The table lists the bulk modulus, elastic constant C44 and minimum direct gap of 6 crystals that contain oxygen, calculated with PBE+U in SIESTA 5.4.2.

| crystal | structure | bulk modulus (GPa) | C44 (GPa) | minimum direct gap (eV) |
|---|---|---|---|---|
| MgTiO3 | cubic perovskite | 175 | 72.6 | 2.199 |
| HfTiPb2O6 | Fm-3m | 165 | 70.3 | 2.530 |
| CdCO3 | R-3c | 100 | 34.6 | 3.694 |
| TiSiO4 | F-43m | 107 | 32.5 | 4.279 |
| CuPb2BrO2 | R-3m | 58 | 6.6 | 2.063 |
| Cu2O | Pn-3m | 100 | 2.9 | 0.577 |

- The highest elastic constant C44 in the table belongs to MgTiO3, at 72.6 GPa, and the lowest to Cu2O, at 2.9 GPa.
- Crystals with a higher bulk modulus mostly have a higher elastic constant C44 as well.
- TiSiO4 and CdCO3 go against this tendency. The bulk modulus of TiSiO4 is higher (107 GPa against 100 GPa), yet its elastic constant C44 is lower: 32.5 GPa against 34.6 GPa.
- The mean elastic constant C44 is 58.5 GPa for the 3 crystals that contain titanium and 14.7 GPa for the others.